We calculated change in volume per atom and gap between filled and empty levels for 13 point defects in crystals that contain hafnium. The runs used r2SCAN in VASP. Results are in the table.

| crystal | crystal structure | defect | change in volume (%) | gap between filled and empty levels (eV) |
|---|---|---|---|---|
| HfVO4 | Pmn2_1 | W-doped, cell of 24 atoms | 3.056 | 0.19 |
| HfGeSn2O8 | Immm | In-doped, cell of 24 atoms | 1.410 | 0.00 |
| HfSiC2 | R3m | Y-doped, +2.25% biaxial strain in the (0001) plane, cell of 28 atoms | 0.992 | 0.72 |
| Ba4Zr2HfTiO12 | I4mm | 4.17% N | 0.904 | 0.98 |
| HfCoBi | half-Heusler | Fe-doped, cell of 24 atoms | 0.647 | 0.00 |
| Hf2SiGeO8 | I-4 | Zr-doped, cell of 24 atoms | 0.587 | 4.97 |
| HfTiS4 | Pc | Cl-doped, cell of 24 atoms | 0.404 | 0.09 |
| Zr2HfTiO8 | I-4 | Fe-doped, cell of 48 atoms | −0.291 | 1.41 |
| ZrHf3O8 | I-42m | Cu-doped, cell of 24 atoms | −0.471 | 0.29 |
| Zr3HfO8 | Pmm2 | V-doped, cell of 24 atoms | −0.894 | 0.72 |
| HfSnO4 | P-4m2 | V-doped, cell of 24 atoms | −2.227 | 0.89 |
| Sr3HfTi2O9 | P-3m1 | Ni-doped, cell of 30 atoms | −2.284 | 1.45 |
| Hf2Si3C5 | R3m | V-doped, cell of 30 atoms | −2.447 | 0.00 |

Knowing the change in volume per atom of a crystal in this table does not help predict its gap between filled and empty levels. W-doped HfVO4 has the largest change in volume per atom in the table, at 3.056 %. V-doped Hf2Si3C5 has the smallest, at −2.447 %.